Crystals of space group Pm-3m that contain carbon compared by shear modulus and lattice parameter a

The table lists shear modulus and lattice parameter a for 11 crystals of space group Pm-3m that contain carbon. All values were calculated with PET-OMat-S in UPET.

| crystal | shear modulus (GPa) | a (Å) |
|---|---|---|
| Fe3GeC | 113 | 3.72 |
| ZnFe3C | 86 | 3.76 |
| InFe3C | 95 | 3.85 |
| Fe3HgC | 65 | 3.90 |
| Ti4CN3 | 174 | 4.27 |
| Sc3GaC | 83 | 4.48 |
| HfTa3C4 | 185 | 4.51 |
| Hf3NbC4 | 180 | 4.61 |
| Zr3TaC4 | 172 | 4.64 |
| Ta4PC3 | 115 | 4.65 |
| Y3TlC | 64 | 4.92 |

Shear modulus spans from 64 GPa for Y3TlC to 185 GPa for HfTa3C4. So HfTa3C4 has the highest shear modulus and Y3TlC the lowest shear modulus. No clear link between lattice parameter a and shear modulus appears here. Group the crystals by whether they contain tantalum. There are 3 that do, with a mean shear modulus of 157 GPa. The others have a mean of 108 GPa.